**Films with (100) faces: density of states near the Fermi level and surface energy**

Below are 19 films with (100) faces with their density of states near the Fermi level and surface energy, each calculated with PBE using VASP.

| crystal | crystal structure | film | DOS within 0.2 eV of the Fermi level (states/eV per atom) | surface energy (J/m²) |
|---|---|---|---|---|
| Ni2PI(100) | Pmn2_1 | 7.0 Å | 0.709 | 0.08 |
| CoPtSiGe(100) | P2_1 | 14.4 Å | 0.567 | 0.68 |
| CaMn2Pb2(100) | I4/mmm | 9.0 Å | 0.892 | 0.68 |
| BaSn(100) | Cmcm | 8.1 Å | 1.131 | 0.68 |
| TiTaO4(100) | I-4m2 | 5.9 Å | 0.414 | 0.75 |
| CaZn2Si2(100) | Imm2 | 8.2 Å | 0.359 | 0.83 |
| TiAl4Cu(100) | P4/nmm | 4.0 Å | 0.763 | 1.01 |
| NbGa3(100) | I4/mmm | 3.8 Å | 0.847 | 1.54 |
| Zr2Zn(100) | I4/mmm | 8.2 Å | 1.192 | 1.65 |
| Zr2Au(100) | I4/mmm | 9.9 Å | 1.007 | 1.72 |
| Zr2InNi2(100) | P4/mbm | 7.2 Å | 1.025 | 1.85 |
| HfNi2Si2(100) | I4/mmm | 3.8 Å | 0.597 | 2.02 |
| ZrTaIr2Si2(100) | Pmn2_1 | 3.9 Å | 0.707 | 2.30 |
| FeNi2(100) | I4/mmm | 5.0 Å | 1.353 | 2.38 |
| ZrHfCN(100) | Pmn2_1 | 8.1 Å | 0.462 | 2.70 |
| TaWMo(100) | Fmm2 | 8.0 Å | 1.016 | 3.45 |
| Ta4NbC5(100) | C2/m | 4.6 Å | 0.463 | 3.48 |
| NbW2(100) | Fmmm | 6.4 Å | 1.221 | 3.55 |
| V3B2(100) | P4/mbm | 5.7 Å | 0.933 | 3.90 |

The density of states near the Fermi level is highest for FeNi2(100) (1.353 states/eV per atom) and lowest for CaZn2Si2(100) (0.359 states/eV per atom). Knowing the density of states near the Fermi level of a crystal in this table says little about its surface energy. The density of states near the Fermi level averages 0.557 states/eV per atom over the 4 crystals that contain silicon and 0.895 states/eV per atom over all others.